Crystals of space group P4_2/mmc: calculated net spin moments per atom

I calculated the net spin moments per atom of 6 crystals of space group P4_2/mmc with PBE+U in VASP and list the results in the table below. The mean atomic mass is taken from the formula of each crystal and does not come from the computations.

\begin{tabular}{lrr}
\hline
crystal & net moment per atom (μB) & mean atomic mass (u) \\
\hline
GdAu4Ge2 & 1.0 & 155.77 \\
GdAu4Si2 & 1.0 & 143.04 \\
EuAu4Si2 & 1.0 & 142.29 \\
EuB2C2 & 1.4 & 39.52 \\
FeO & 2.0 & 35.92 \\
MnO & 2.5 & 35.47 \\
\hline
\end{tabular}

The mean net spin moment per atom is 1.0 μB for the 3 crystals that contain gold and 2.0 μB for those that do not. A larger net spin moment per atom mostly goes along with a lower mean atomic mass in this set.